## Calculated band gap and electron affinity of films with (10-10) faces

For 9 films with (10-10) faces, we calculated the band gap and electron affinity with PBE as implemented in CP2K 2026.2. The geometries come from an earlier relaxation with PBEsol.

```
crystal            crystal structure    film  band gap (eV)  electron affinity (eV)
ScGa2InO6(10-10)               P-3m1   8.6 Å            1.9                   4.495
AlInO3(10-10)               P6_3/mmc   8.5 Å            1.4                   4.400
GaN(10-10)                  wurtzite  11.0 Å            1.6                   4.035
AlF3(10-10)                     R-3c   5.7 Å            6.0                   3.976
Al6SbAs3P2(10-10)               P31m  18.1 Å            1.5                   3.761
ZnS(10-10)                  wurtzite   6.6 Å            2.4                   3.512
ZrSiC2(10-10)                 P6_3mc  14.2 Å            0.2                   2.946
Cs3RbI2Br2(10-10)               R-3m   4.5 Å            0.5                   2.464
LiBr(10-10)                 wurtzite  14.3 Å            4.9                   2.176
```

In this table, the band gap and the electron affinity show no clear relation. Of all crystals listed, ScGa2InO6(10-10) has the largest electron affinity (4.495 eV), while LiBr(10-10) has the smallest electron affinity (2.176 eV).